Crystals of space group R3m that contain arsenic: elastic constant C33, isotopically pure lattice thermal conductivity at 300 K and minimum direct gap

The following table holds calculated elastic constant C33, isotopically pure lattice thermal conductivity at 300 K and minimum direct gap for 11 crystals of space group R3m that contain arsenic. The unnamed code was used with PBEsol for all of them.

| crystal | C33 (GPa) | lattice thermal conductivity at 300 K, single isotopes (W/(m K)) | minimum direct gap (eV) |
|---|---|---|---|
| Al4CdAs4Se | 132.2 | 12 | 1.44 |
| Al4CdAs4S | 134.3 | 17 | 1.45 |
| AlIn4As2P3 | 123.5 | 17 | 0.35 |
| Al3In2As2P3 | 139.4 | 19 | 0.99 |
| Al3GaInAs5 | 134.4 | 19 | 0.47 |
| Al7Sb3As4 | 123.4 | 24 | 0.49 |
| Al7Sb6As | 107.5 | 26 | 0.43 |
| Al5Sb4As | 109.3 | 27 | 0.42 |
| AlGa4As2P3 | 159.7 | 28 | 1.10 |
| Al7As6P | 144.3 | 47 | 1.95 |
| B5SbAs3P | 332.7 | 259 | 1.52 |

No crystal in the table has a minimum direct gap above that of Al7As6P, which is 1.95 eV. No crystal has one below that of AlIn4As2P3, which is 0.35 eV. Crystals with a larger minimum direct gap mostly have a higher elastic constant C33 as well.

An exception is Al4CdAs4Se. Its minimum direct gap of 1.44 eV is larger than the 0.99 eV of Al3In2As2P3. Its elastic constant C33 of 132.2 GPa is lower than the 139.4 GPa of Al3In2As2P3. Compare Al4CdAs4S with AlGa4As2P3. The minimum direct gap is 1.45 eV for Al4CdAs4S and 1.10 eV for AlGa4As2P3. Al4CdAs4S thus has the larger minimum direct gap. Its elastic constant C33 is nevertheless lower, with 134.3 GPa versus 159.7 GPa. This is another exception. Group the crystals by whether they contain indium. There are 3 that do, with a mean minimum direct gap of 0.60 eV. The others have a mean minimum direct gap of 1.10 eV.